### Calculated ionisation energy, electron affinity and band gap, films that contain tin

The table lists ionisation energy, electron affinity and band gap for 10 films that contain tin. I calculated all values with r2SCAN in VASP 6.6.1.

```
crystal         crystal structure              film  ionisation energy (eV)  electron affinity (eV)  band gap (eV)
SnO2(110)                  rutile            10.1 Å                     7.6                    6.31            1.2
BaSnS2(010)                P2_1/c             6.0 Å                     4.1                    1.62            2.5
HfSnS4(110)                  Imma             7.7 Å                     6.4                    5.22            1.2
BeCdSn2P4(100)                I-4            14.2 Å                     4.9                    4.70            0.2
Mg2SnS3(10-10)              P-3m1            16.4 Å                     4.1                    2.90            1.2
SnC(110)              zinc blende   7.2 Å, H-capped                     4.7                    2.30            2.4
Si3Sn(11-20)                 P3m1  10.0 Å, H-capped                     4.7                    3.32            1.4
SiSn(10-10)              wurtzite   7.3 Å, H-capped                     4.7                    3.53            1.2
Mg2Sn(111)           antifluorite             3.9 Å                     3.8                    3.10            0.7
SnS2(110)                   I-42d             7.8 Å                     6.8                    4.75            2.0
```

The ionisation energy and the electron affinity tend to rise together in this table. Compare SnC(110) and Mg2Sn(111). The ionisation energy of SnC(110) is higher (4.7 eV against 3.8 eV), but its electron affinity, 2.30 eV, is smaller than that of Mg2Sn(111), 3.10 eV. The electron affinity is largest for SnO2(110), with 6.31 eV, and smallest for BaSnS2(010), with 1.62 eV.